# Computed mean nearest-neighbour distance and formation energy for crystals of space group Pmm2

For 19 crystals of space group Pmm2 we calculated the mean nearest-neighbour distance and formation energy with PBEsol, using VASP 6.6.1. The results are collected in the table below.

| crystal | mean nearest-neighbour distance (Å) | formation energy (eV/atom) |
|---|---|---|
| Zr2AlAuO6 | 1.905 | −2.472 |
| Al2SnPbO6 | 1.942 | −1.624 |
| VWCN | 2.112 | −0.716 |
| ZrTi3Si8 | 2.507 | −0.686 |
| Mg2Zn2Te3S | 2.535 | −0.686 |
| Ti2Nb2Si3Ge | 2.556 | −0.479 |
| Cu3Pd3Sn2 | 2.704 | −0.298 |
| Ti2TaNbCu2Ru2 | 2.632 | −0.229 |
| AlIn3SbAs3 | 2.574 | −0.188 |
| Cu4AuPd3 | 2.585 | −0.091 |
| Mn2FeNi4Pt | 2.490 | −0.084 |
| Ga2In2Bi3P | 2.618 | 0.019 |
| AgAuHg2 | 2.935 | 0.031 |
| Ga5InSb5N | 2.526 | 0.059 |
| FeCoNiCu | 2.446 | 0.070 |
| Al3InSb4 | 2.732 | 0.144 |
| HfSi3Ge2C2 | 2.047 | 0.152 |
| InNi3Cu3Sn | 2.431 | 0.272 |
| ZrGeSnC | 2.287 | 0.316 |

ZrGeSnC shows the highest formation energy (0.316 eV/atom) and Zr2AlAuO6 the lowest (−2.472 eV/atom). The formation energy gives no useful indication of the mean nearest-neighbour distance for the crystals listed here. Separating the table into the 4 crystals that contain aluminium and the others gives mean formation energies of −1.035 eV/atom and −0.157 eV/atom respectively.

Whether all of these crystals can be prepared is not something the present calculations can decide, and several exist only on paper.